Density of states near the Fermi level and outward shift of the neighbours for a set of point defects in crystals that contain tellurium

The table lists density of states near the Fermi level and outward shift of the neighbours for 9 point defects in crystals that contain tellurium. All values were calculated with PBE+D3(BJ) in GPAW 26.7.0.

\begin{tabular}{lrrrr}
\hline
crystal & crystal structure & defect & DOS within 0.4 eV of the Fermi level (states/eV per atom) & mean outward shift of neighbours (Å) \\
\hline
Nb2TeSe3 & P3m1 & Te-on-Se antisite (site 1 of 3), +1\% biaxial strain in the (0001) plane, cell of 24 atoms & 0.67 & 0.12 \\
TiTeS & P3m1 & Te-on-S antisite, cell of 27 atoms & 0.45 & 0.08 \\
HfTeS & P3m1 & Te-on-S antisite, cell of 27 atoms & 0.22 & 0.07 \\
Hf3TeSe5 & P3m1 & Hf vacancy (site 1 of 3), cell of 35 atoms & 0.21 & 0.06 \\
HfTe2 & CdI2 type & Hf vacancy, cell of 26 atoms & 0.39 & -0.01 \\
HfSiTe & P4/nmm & Te vacancy, cell of 23 atoms & 0.33 & -0.02 \\
ZnSiGe2Te2 & R3m & Ge vacancy (next to 3 Ge and 1 Zn), cell of 23 atoms & 0.34 & -0.30 \\
HfTeS2 & P2\_1/m & Te vacancy, cell of 31 atoms & 0.07 & -0.37 \\
GaTe & P6\_3/mmc & Ga vacancy, cell of 31 atoms & 0.13 & -0.54 \\
\hline
\end{tabular}

Of all entries, the Te-on-Se antisite in Nb2TeSe3 has the largest outward shift of the neighbours (0.12 Å). The Ga vacancy in GaTe has the smallest (-0.54 Å). Sorting by the density of states near the Fermi level roughly sorts the crystals by the outward shift of the neighbours as well, in the same direction. One exception involves the Ge vacancy in ZnSiGe2Te2 and the Hf vacancy in Hf3TeSe5. Of the two, the Ge vacancy in ZnSiGe2Te2 has the higher density of states near the Fermi level, 0.34 states/eV per atom to 0.21 states/eV per atom. Its outward shift of the neighbours, at -0.30 Å, is smaller than the 0.06 Å of the Hf vacancy in Hf3TeSe5.